The table below lists the band gap, density and volume per atom of 7 crystals that contain tellurium, all calculated with PBE in GPAW 26.7.0.

```
crystal     structure  band gap (eV)  density (g/cm³)  volume per atom (Å³)
Al4TeSeS2          Pm            1.5              2.9                27.090
Li2CuTeS3I         Cm            1.2              3.6                24.389
Ge5Te4S            Cm            0.6              5.7                26.564
Pb3TeSe2         C2/c            0.5              7.9                31.658
Cu6TeS5          P3m1            0.0              4.9                18.955
HgPb2Te3         Immm            0.0              8.3                33.111
Cr5NiTe6        P-3m1            0.0              6.8                21.979
```

If you sort the crystals by density, the band gap generally falls as you go, if not at every single step. Pb3TeSe2 goes against this: its density is higher than that of Cu6TeS5 (7.9 g/cm³ against 4.9 g/cm³), yet its band gap is larger (0.5 eV against 0.0 eV).